Consider the following 13 crystals of three elements. Their effective hole mass and volume per atom were calculated using CP2K at the PBE level, and the results are given in the table. The mean atomic mass is simply worked out from the formula, and so stands apart from the calculated values.

| crystal | hole mass (mₑ) | mean atomic mass (u) | volume per atom (Å³) |
|---|---|---|---|
| Ca2PbBr6 (P-3m1) | 0.9 | 85.20 | 32.35 |
| Al2GaSb3 (I-4m2) | 0.1 | 81.49 | 30.40 |
| WPbO4 (I4_1/a) | 1.6 | 75.84 | 15.65 |
| HgHF (half-Heusler) | 0.8 | 73.53 | 14.13 |
| Ca3Se2S (P3m1) | 0.7 | 51.71 | 25.66 |
| AlInP2 (P-4m2) | 0.2 | 50.94 | 23.58 |
| LuAlO3 (R32) | 1.6 | 49.99 | 11.29 |
| HfTi3O8 (Cmmm) | 2.5 | 37.51 | 11.15 |
| ScNbO4 (P-4m2) | 1.4 | 33.64 | 10.84 |
| LiNbO3 (R-3) | 1.8 | 29.57 | 11.61 |
| Ca3P2O8 (R-3m) | 2.1 | 23.86 | 11.92 |
| VBO4 (I-4) | 2.3 | 20.96 | 14.99 |
| KPH2 (P2_1/m) | 0.7 | 18.02 | 21.05 |

Crystals with a larger volume per atom tend, on the whole, to have a smaller effective hole mass. Compare VBO4 with ScNbO4. The volume per atom of VBO4 is larger (14.99 Å³ against 10.84 Å³), while its effective hole mass is larger (2.3 mₑ against 1.4 mₑ).

Comparing Ca2PbBr6 with AlInP2 gives another exception. Although Ca2PbBr6 has the larger volume per atom, at 32.35 Å³ against 23.58 Å³, its effective hole mass of 0.9 mₑ is larger than the 0.2 mₑ found for AlInP2. Looking down the effective hole mass column, the values run from 0.1 mₑ for Al2GaSb3 up to 2.5 mₑ for HfTi3O8. The 7 crystals that contain oxygen have a mean effective hole mass of 1.9 mₑ, while the others average 0.6 mₑ.